I ran r2SCAN calculations in the unnamed code for 10 crystals with the rock-salt structure, and the table below gives the shear modulus, longitudinal speed of sound and density of states at the Fermi level that came out of them.

\begin{tabular}{lrrr}
\hline
crystal & shear modulus (GPa) & longitudinal speed of sound (km/s) & DOS at the Fermi level (states/eV per atom) \\
\hline
ScP & 70.3 & 7.7 & 0.10 \\
CdTe & 22.3 & 3.4 & 0.42 \\
ZnTe & 25.8 & 3.7 & 0.47 \\
ScSb & 41.0 & 4.8 & 0.15 \\
ScAs & 61.8 & 6.0 & 0.11 \\
SiSn & 28.0 & 4.5 & 0.51 \\
AlP & 54.8 & 7.8 & 0.30 \\
ZrC & 172.0 & 8.4 & 0.13 \\
TiC & 193.5 & 10.3 & 0.13 \\
YSe & 35.3 & 4.7 & 0.50 \\
\hline
\end{tabular}

The longitudinal speed of sound follows the shear modulus fairly well, in the sense that crystals whose shear modulus is higher mostly have a higher longitudinal speed of sound too. An example that does not follow the pattern is ScP, whose shear modulus of 70.3 GPa exceeds the 54.8 GPa of AlP, while the longitudinal speed of sound of ScP (7.7 km/s) is lower than that of AlP (7.8 km/s).